### Mean nearest-neighbour distance and formation energy of crystals that contain zirconium

The table lists 12 crystals that contain zirconium. For each one it gives the mean nearest-neighbour distance and formation energy. All values were calculated with PBEsol in GPAW 26.7.0.

```
crystal             mean nearest-neighbour distance (Å)  formation energy (eV/atom)
Zr2HfTiO8 (P-4m2)                                 2.026                      -3.359
Zr2TiO6 (P-3m1)                                   2.107                      -3.276
ZrSiO4 (P2)                                       1.718                      -2.996
ZrWO5 (Pmn2_1)                                    1.888                      -2.647
Cs2ZrHfBr6 (P-3m1)                                2.922                      -1.520
ZrNb5N6 (P-6m2)                                   2.190                      -1.436
ZrMoN2 (P4/mmm)                                   2.205                      -1.098
RbZr2PCl6 (P4/mmm)                                2.675                      -1.079
ZrTi3Si2Ge2 (Pm)                                  2.530                      -0.776
ZrNb3Si4 (Pm)                                     2.519                      -0.720
ZrNbIr2 (Amm2)                                    2.658                      -0.637
BaZrPt4 (F-43m)                                   2.864                      -0.536
```

As a rule, a larger mean nearest-neighbour distance comes with a higher formation energy. There may be exceptions. Not all crystals follow it. Cs2ZrHfBr6 has a larger mean nearest-neighbour distance than ZrNb3Si4, 2.922 Å versus 2.519 Å. Its formation energy, however, is lower: -1.520 eV/atom versus -0.720 eV/atom. Take the 4 crystals that contain oxygen. On average, their formation energy is -3.069 eV/atom. The other crystals average -0.975 eV/atom. The formation energy spans from -3.359 eV/atom for Zr2HfTiO8 to -0.536 eV/atom for BaZrPt4.